What follows are 8 crystals of space group C2 with their effective hole mass and density. Every value comes from our own PBE calculations in VASP.

```
crystal           hole mass (mₑ)  density (g/cm³)
YScAl2In2N6                 0.48              6.0
RbNaBi2O4                   1.99              5.7
ZnGa4HgS8                   0.48              4.3
LiAlSiGeO6                  2.20              3.6
Y2Sc4Al3GaIn2N12            0.48              5.4
Al3InAg4Te8                 0.20              5.3
Si2Se3S                     1.06              3.4
Al3GaIn2Sb6                 0.06              4.8
```

The density ranges from 3.4 g/cm³ for Si2Se3S up to 6.0 g/cm³ for YScAl2In2N6. In this table, the effective hole mass and the density show no clear relation to each other. The 4 crystals that contain indium have a mean density of 5.4 g/cm³. The others average 4.2 g/cm³.